### Sheets that contain selenium compared by mean nearest-neighbour distance and in-plane Young's modulus

This entry covers 8 sheets that contain selenium. Their mean nearest-neighbour distance and in-plane Young's modulus come from PET-MAD-S 1.6 calculations run in UPET 0.3.1.

\begin{tabular}{lrr}
\hline
crystal & mean nearest-neighbour distance (Å) & in-plane Young's modulus (N/m) \\
\hline
Ga2SeS & 2.40 & 78.6 \\
Hf3SeS5 & 2.56 & 69.8 \\
TaSeS & 2.51 & 77.2 \\
SnSe2 & 2.72 & 57.0 \\
Al2SeS & 2.39 & 80.3 \\
In2SeS & 2.59 & 53.6 \\
WSe2 & 2.54 & 108.5 \\
Sc2Te2Se & 2.84 & 73.2 \\
\hline
\end{tabular}

As a rule, the in-plane Young's modulus goes down as the mean nearest-neighbour distance goes up, though not in every case. WSe2 and Ga2SeS go against this: WSe2 has a mean nearest-neighbour distance of 2.54 Å and Ga2SeS one of 2.40 Å, but the in-plane Young's modulus is 108.5 N/m for WSe2 and 78.6 N/m for Ga2SeS, so that of WSe2 is higher. WSe2 has the highest in-plane Young's modulus in the table, at 108.5 N/m, and In2SeS the lowest, at 53.6 N/m.